### Calculated minimum direct gap and electron affinity of films with (11-20) faces

Data: minimum direct gap and electron affinity of 6 films with (11-20) faces, each value calculated in VASP with HSE06. The structures used here are those relaxed with PBEsol.

| crystal | crystal structure | film | minimum direct gap (eV) | electron affinity (eV) |
|---|---|---|---|---|
| Al2AsP(11-20) | P3m1 | 5.9 Å | 2.11 | 4.3 |
| Ge3TeSeS(11-20) | P3m1 | 4.0 Å | 1.56 | 3.7 |
| GaSb(11-20) | wurtzite | 8.6 Å | 1.90 | 3.6 |
| Cd2TeS(11-20) | P3m1 | 6.5 Å | 2.64 | 3.5 |
| In3As2P(11-20) | P3m1 | 4.3 Å | 2.35 | 3.3 |
| ScGa2InN4(11-20) | P3m1 | 8.4 Å | 2.43 | 3.2 |

A larger minimum direct gap generally goes with a smaller electron affinity. Compare Al2AsP(11-20) with Ge3TeSeS(11-20): the minimum direct gap is 2.11 eV and 1.56 eV, so Al2AsP(11-20) has the larger minimum direct gap. The electron affinity of Al2AsP(11-20) (4.3 eV) is nevertheless larger than that of Ge3TeSeS(11-20) (3.7 eV).